Distance to the site's neighbours and change in volume per atom of point defects in crystals that contain tellurium

The distance to the site's neighbours and change in volume per atom below are computed values. We got them with PBEsol in VASP, for 14 point defects in crystals that contain tellurium.

| crystal | crystal structure | defect | mean distance to neighbours (Å) | change in volume (%) |
|---|---|---|---|---|
| K9Te3H2F | P-3m1 | Sb-doped, cell of 30 atoms | 3.753 | 0.74 |
| Cs2Te5 | Cmcm | 25% Ba | 3.735 | -5.00 |
| K4TeSe | R-3m | 25% I | 3.663 | 5.18 |
| GeSnSb2Te3Se2 | Cm | 12.5% Pb | 3.048 | 0.04 |
| Ca2TeSe | P4/mmm | As-doped, cell of 32 atoms | 3.015 | -0.01 |
| ZnHgTeSe | R3m | Bi-doped, cell of 28 atoms | 2.754 | -0.28 |
| Ge4Te3S | Pm | 8.33% As | 2.730 | -2.09 |
| In2Hg5Te8 | I-4m2 | Ag-doped, cell of 30 atoms | 2.721 | -0.84 |
| ZnCd2Te3 | I-4m2 | Al-doped, cell of 30 atoms | 2.700 | 1.44 |
| HgCdTe2 | P-4m2 | Ga-doped, cell of 32 atoms | 2.696 | 0.00 |
| Zn2TeSe | P-4m2 | Cd-doped, cell of 32 atoms | 2.694 | 1.36 |
| K4SnTe4 | P-43m | 12.5% As | 2.571 | -1.44 |
| InAuTe2 | R3m | As-doped, cell of 28 atoms | 2.480 | -1.75 |
| BeTeO4 | I-4 | Au-doped, cell of 30 atoms | 2.069 | 6.62 |

For the change in volume per atom, the two ends are Au-doped BeTeO4 at 6.62 % and Cs2Te5 with 25% Ba at -5.00 %. Compare the distance to the site's neighbours with the change in volume per atom. There's no clear pattern in this table. Compare Sb-doped K9Te3H2F and Cs2Te5 with 25% Ba. The distance to the site's neighbours is almost the same, 3.753 Å and 3.735 Å. The change in volume per atom isn't: 0.74 % against -5.00 %.